Band gaps, calculated for crystals of space group P-4m2

Using G0W0@PBE in ABINIT, the band gaps were calculated for 10 crystals of space group P-4m2, and the results are tabulated below. The crystal structures had been relaxed beforehand with LDA. The mean atomic mass is not a calculated result but follows from the formula.

| crystal | band gap (eV) | mean atomic mass (u) |
|---|---|---|
| YNbO4 | 2.762 | 40.97 |
| ScNbO4 | 2.919 | 33.64 |
| NbAlO4 | 3.549 | 30.65 |
| YTaO4 | 3.780 | 55.64 |
| ScTaO4 | 3.989 | 48.32 |
| ZrHfO4 | 5.896 | 55.62 |
| MgZnO2 | 3.866 | 30.42 |
| Ga2AsP | 1.739 | 61.34 |
| LaNbO4 | 2.301 | 49.30 |
| Al2AsP | 1.898 | 39.96 |

The mean atomic mass does not follow the band gap in any clear way here. Moving one element down its group gives ScNbO4 2.919 eV, YNbO4 2.762 eV, LaNbO4 2.301 eV, and the band gap decreases at each step.